For 13 crystals of space group P6_3/mmc that contain gallium, the density, minimum optical phonon frequency and maximum zone-centre phonon frequency without LO shift were calculated with SevenNet-l3i5 using SevenNet 0.13.0, and the results are collected in the table. The mean atomic mass was taken from the chemical formula and was not calculated.

```json
[
  {"crystal": "YGaO3", "density (g/cm³)": 5.358, "mean atomic mass (u)": 41.33, "min. optical phonon at Γ (cm⁻¹)": 99.49, "max. phonon at Γ, no LO shift (cm⁻¹)": 661.2},
  {"crystal": "YGaPt2", "density (g/cm³)": 11.935, "mean atomic mass (u)": 137.20, "min. optical phonon at Γ (cm⁻¹)": 34.74, "max. phonon at Γ, no LO shift (cm⁻¹)": 162.3},
  {"crystal": "Ti3Ga", "density (g/cm³)": 5.426, "mean atomic mass (u)": 53.33, "min. optical phonon at Γ (cm⁻¹)": 107.97, "max. phonon at Γ, no LO shift (cm⁻¹)": 254.0},
  {"crystal": "Zn2Ga2O5", "density (g/cm³)": 5.677, "mean atomic mass (u)": 38.91, "min. optical phonon at Γ (cm⁻¹)": 34.34, "max. phonon at Γ, no LO shift (cm⁻¹)": 618.9},
  {"crystal": "GaBiO3", "density (g/cm³)": 7.825, "mean atomic mass (u)": 65.34, "min. optical phonon at Γ (cm⁻¹)": 51.64, "max. phonon at Γ, no LO shift (cm⁻¹)": 633.3},
  {"crystal": "Ti3GaN2", "density (g/cm³)": 5.615, "mean atomic mass (u)": 40.22, "min. optical phonon at Γ (cm⁻¹)": 62.59, "max. phonon at Γ, no LO shift (cm⁻¹)": 593.0},
  {"crystal": "GaCuS2", "density (g/cm³)": 4.121, "mean atomic mass (u)": 49.35, "min. optical phonon at Γ (cm⁻¹)": 16.30, "max. phonon at Γ, no LO shift (cm⁻¹)": 431.0},
  {"crystal": "GaInCd2O5", "density (g/cm³)": 6.389, "mean atomic mass (u)": 54.37, "min. optical phonon at Γ (cm⁻¹)": 20.54, "max. phonon at Γ, no LO shift (cm⁻¹)": 544.5},
  {"crystal": "Ga2Cd4O7", "density (g/cm³)": 6.246, "mean atomic mass (u)": 53.93, "min. optical phonon at Γ (cm⁻¹)": 12.49, "max. phonon at Γ, no LO shift (cm⁻¹)": 538.3},
  {"crystal": "Mg2GaInO5", "density (g/cm³)": 4.752, "mean atomic mass (u)": 34.79, "min. optical phonon at Γ (cm⁻¹)": 45.05, "max. phonon at Γ, no LO shift (cm⁻¹)": 630.2},
  {"crystal": "GaRu3", "density (g/cm³)": 10.978, "mean atomic mass (u)": 93.23, "min. optical phonon at Γ (cm⁻¹)": 42.11, "max. phonon at Γ, no LO shift (cm⁻¹)": 223.1},
  {"crystal": "GaInCu2O5", "density (g/cm³)": 6.011, "mean atomic mass (u)": 43.51, "min. optical phonon at Γ (cm⁻¹)": 36.04, "max. phonon at Γ, no LO shift (cm⁻¹)": 550.2},
  {"crystal": "Mg4Ga2O7", "density (g/cm³)": 3.845, "mean atomic mass (u)": 26.82, "min. optical phonon at Γ (cm⁻¹)": 32.78, "max. phonon at Γ, no LO shift (cm⁻¹)": 645.5}
]
```

Crystals with a higher mean atomic mass mostly had a higher density as well. Comparing GaCuS2 with Zn2Ga2O5 went against the tendency: the mean atomic mass of GaCuS2 was higher (49.35 u against 38.91 u), yet its density was lower (4.121 g/cm³ against 5.677 g/cm³). We traced the lower density of GaCuS2 to its volume per atom of 19.9 Å³, against 11.4 Å³ for Zn2Ga2O5. Its heavier atoms were not enough to offset this. Likewise, GaInCu2O5 had a density of 6.011 g/cm³ while Ti3Ga had one of 5.426 g/cm³, which was lower, even though Ti3Ga had the higher mean atomic mass (53.33 u against 43.51 u). Although the atoms of Ti3Ga were heavier, it was the less dense of the two because they took up more room, with a volume per atom of 16.3 Å³ against 12.0 Å³ for GaInCu2O5. The highest density in the table was found for YGaPt2 (11.935 g/cm³), the lowest density for Mg4Ga2O7 (3.845 g/cm³).